## Computed outward shift of the neighbours, maximum shift of a host atom and gap between filled and empty levels of point defects in crystals that contain molybdenum

VASP calculations with r2SCAN give the outward shift of the neighbours, maximum shift of a host atom and gap between filled and empty levels of the 10 point defects in crystals that contain molybdenum listed here.

```
crystal  crystal structure                                     defect  mean outward shift of neighbours (Å)  max. shift of a host atom (Å)  gap between filled and empty levels (eV)
MoSi2               P6_222               Mo vacancy, cell of 26 atoms                                 -0.05                           0.11                                      0.00
Na2MoO4             spinel               Na vacancy, cell of 27 atoms                                  0.09                           0.12                                      0.00
MoPO5                 P4/n                P vacancy, cell of 27 atoms                                  0.20                           0.20                                      0.00
W2MoSi6               C222         Si-on-W antisite, cell of 36 atoms                                 -0.02                           0.11                                      0.00
WMo2Si6               C222         W-on-Mo antisite, cell of 36 atoms                                  0.00                           0.01                                      0.02
MoS2                     –        Mo vacancy, sheet, cell of 35 atoms                                  0.09                           0.10                                      0.27
WMoO6                 P4/n               Mo vacancy, cell of 31 atoms                                  0.03                           0.18                                      0.47
W2MoS6                   –  S-on-Mo antisite, sheet, cell of 36 atoms                                  0.06                           0.10                                      0.61
SrMoO4              I4_1/a               Sr vacancy, cell of 23 atoms                                  0.11                           0.40                                      0.74
K2MoO4              spinel               Mo vacancy, cell of 27 atoms                                 -0.48                           0.48                                      2.39
```

Sorting by outward shift of the neighbours reveals no consistent pattern in the maximum shift of a host atom. The outward shift of the neighbours ranges from -0.48 Å for the Mo vacancy in K2MoO4 to 0.20 Å for the P vacancy in MoPO5.